This table contains calculated ionisation energy, minimum direct gap and electron affinity for 9 films with (11-20) faces that contain nitrogen. Method: PBE. Code: unnamed code.

```
crystal            crystal structure                     film  ionisation energy (eV)  minimum direct gap (eV)  electron affinity (eV)
ZnGeN2(11-20)                    R3m                    8.1 Å                     5.5                     0.43                   5.064
In4P3N(11-20)                    R3m                   10.2 Å                     5.1                     0.60                   4.604
GaInN2(11-20)                    R3m                    5.1 Å                     5.1                     0.63                   4.551
Y3In2N5(11-20)                  R-3m                    3.4 Å                     3.6                     0.77                   3.023
YScIn2N4(11-20)                    –    7 Å, Y at the surface                     4.1                     1.17                   2.978
ScInN2(11-20)                      –   7 Å, Sc at the surface                     4.6                     1.44                   3.275
AlBN2(11-20)                    P3m1                    4.3 Å                     4.9                     1.55                   3.323
ScAl6In2N9(11-20)                  –  10 Å, Sc at the surface                     4.5                     1.57                   2.968
BN(11-20)                   wurtzite                    5.1 Å                     6.6                     3.93                   2.635
```

No crystal in the table exceeds ZnGeN2(11-20) in electron affinity (5.064 eV), and none falls below BN(11-20) (2.635 eV). Crystals with a larger electron affinity tend to have a smaller minimum direct gap.

The trend does not hold for AlBN2(11-20) relative to Y3In2N5(11-20): electron affinity 3.323 eV against 3.023 eV, minimum direct gap 1.55 eV against 0.77 eV. The crystal with the larger electron affinity thus has the larger minimum direct gap. Crystals that contain scandium (3 in the table) average 3.074 eV in electron affinity, against 3.867 eV for the others.